### Computed band gap and effective hole mass for a set of crystals that contain scandium

The table below lists the band gap and effective hole mass of 10 crystals that contain scandium, calculated with PBE in VASP 6.6.1.

| crystal | structure | band gap (eV) | hole mass (mₑ) |
|---|---|---|---|
| MgSc3HfIn3O12 | C2 | 2.5 | 3.48 |
| ScAg3Cl4F2 | I4/mmm | 2.6 | 2.20 |
| ScAlGa2N4 | P-42m | 2.4 | 1.68 |
| ScAl2BiO6 | R32 | 2.5 | 1.34 |
| LaScTiSnO6 | F-43m | 2.4 | 0.91 |
| ScGaInN3 | C2/m | 1.7 | 0.55 |
| ScAl3In4N8 | Cm | 1.0 | 0.50 |
| Sc3Al4InN8 | R-3m | 1.4 | 0.50 |
| YScInN3 | C2/m | 0.9 | 0.49 |
| YSc3Al2N6 | Pm | 1.0 | 0.48 |

The band gap ranges from 0.9 eV for YScInN3 to 2.6 eV for ScAg3Cl4F2. On the whole, the band gap tends to rise with the effective hole mass.

For MgSc3HfIn3O12 and ScAg3Cl4F2 the pattern is reversed: MgSc3HfIn3O12 has the larger effective hole mass (3.48 mₑ vs 2.20 mₑ) but the smaller band gap (2.5 eV vs 2.6 eV). Averaged over the 6 crystals that contain nitrogen, the band gap is 1.4 eV. The remaining crystals average 2.5 eV.